Below are 11 point defects in crystals that contain iron. For each, the table gives maximum atomic spin moment, density of states near the Fermi level and distance to the site's neighbours, calculated with PBE in the unnamed plane-wave code.

| crystal | crystal structure | defect | max. spin moment of an atom (μB) | DOS within 0.4 eV of the Fermi level (states/eV per atom) | mean distance to neighbours (Å) |
|---|---|---|---|---|---|
| Fe5Ni4Pt | Pmmm | 12.5% Co | 2.760 | 0.816 | 2.5524 |
| Al2Fe3Mo3C2 | P-4m2 | 8.33% Cr | 1.706 | 0.846 | 1.8992 |
| Fe3Co5Pt2 | P4/mmm | Ir-doped, cell of 40 atoms | 2.814 | 0.860 | 2.5270 |
| Fe5Co2 | Fmmm | 12.5% Pt, +1.2% biaxial strain in the (001) plane | 2.679 | 0.949 | 2.5252 |
| Fe2Ni5 | Immm | 20% Co | 2.693 | 0.952 | 2.4983 |
| FePt3 | P4/mmm | Au-doped, cell of 32 atoms | 3.348 | 0.952 | 2.7919 |
| FeNi3 | I4/mmm | Pt-doped, cell of 32 atoms | 2.910 | 1.034 | 2.5600 |
| ZnFe2Co | P4/mmm | 25% Cr | 2.499 | 1.090 | 2.5644 |
| Fe2Ni3 | R-3m | 4.76% Mn | 3.223 | 1.179 | 2.5303 |
| TaFe2 | P6_3/mmc | Sn-doped, cell of 36 atoms | 1.502 | 1.215 | 2.8681 |
| FeCo6Pt7 | P4/mmm | 14.3% Pb | 3.053 | 1.222 | 2.8884 |

Crystals with a higher density of states near the Fermi level mostly have a larger distance to the site's neighbours as well. The trend is not strict. Fe2Ni5 with 20% Co goes against this. Its density of states near the Fermi level is higher than that of Fe5Ni4Pt with 12.5% Co, 0.952 states/eV per atom against 0.816 states/eV per atom. Yet its distance to the site's neighbours is smaller: 2.4983 Å against 2.5524 Å.